## The change in volume per atom and substitution energy of point defects in crystals that contain indium from calculations

In this section we compare 8 point defects in crystals that contain indium. With SevenNet-0+D3(BJ) in SevenNet 0.13.0, we calculate their change in volume per atom and substitution energy, which the table lists.

| crystal | crystal structure | defect | change in volume (%) | substitution energy (eV) |
|---|---|---|---|---|
| InSe | P6_3/mmc | Cl-doped, cell of 32 atoms | -0.5 | -0.59 |
| InAs | zinc blende | Zr-doped, cell of 54 atoms | -0.2 | -0.35 |
| AlIn2AsP2 | P3m1 | Te-doped, cell of 24 atoms | 2.1 | 0.19 |
| MgIn4HgS8 | F-43m | Au-doped, cell of 56 atoms | -0.8 | 0.41 |
| In3As2P | Pmm2 | Ge-doped, cell of 24 atoms | 1.4 | 0.67 |
| Ga2InP3 | P3m1 | Cd-doped, cell of 24 atoms | 2.0 | 1.04 |
| Ga5InP6 | Pmm2 | Cd-doped, cell of 24 atoms | 2.2 | 1.15 |
| Al3Ga2InN6 | P3m1 | Pb-doped, cell of 36 atoms | 3.2 | 5.06 |

- The highest substitution energy we find is that of Pb-doped Al3Ga2InN6, 5.06 eV, and the lowest substitution energy is that of Cl-doped InSe, -0.59 eV.
- As a rule, the table shows a higher substitution energy for crystals whose change in volume per atom is larger.
- The trend breaks for Zr-doped InAs and Au-doped MgIn4HgS8. Although the change in volume per atom of Zr-doped InAs is larger (-0.2 %, compared with -0.8 % for Au-doped MgIn4HgS8), the substitution energy of Zr-doped InAs is lower (-0.35 eV, compared with 0.41 eV).
- The 3 crystals that contain gallium have a mean substitution energy of 2.42 eV, while the others average 0.07 eV.